Here are density, formation energy and mean nearest-neighbour distance of 10 crystals that contain selenium. Every number comes from a SevenNet-l3i5+D3(BJ) calculation in SevenNet.

```
crystal       structure  density (g/cm³)  formation energy (eV/atom)  mean nearest-neighbour distance (Å)
Bi4Te2Se3S           Pm            7.586                     -0.3265                               2.9045
ScAgSe2             R3m            5.552                     -1.0894                               2.6136
GaIn3Se4           P3m1            5.322                     -0.4848                               2.6098
ZrSnSeS3           P3m1            4.632                     -1.0003                               2.5942
SnSe2             I-42d            4.978                     -0.2993                               2.5673
GaInSe2              Pm            5.263                     -0.5109                               2.5274
Zn3CdHg2Se6          Cm            6.320                     -0.4565                               2.5223
GeSeS              P3m1            5.019                     -0.2608                               2.4733
GaCuTeSe     I2_12_12_1            5.809                     -0.3122                               2.4621
TlCu2BSe4           I-4            6.522                     -0.1158                               2.2471
```

Density and formation energy show no clear relation in this table. The density of Bi4Te2Se3S is the highest in the set (7.586 g/cm³), and that of ZrSnSeS3 is the lowest (4.632 g/cm³).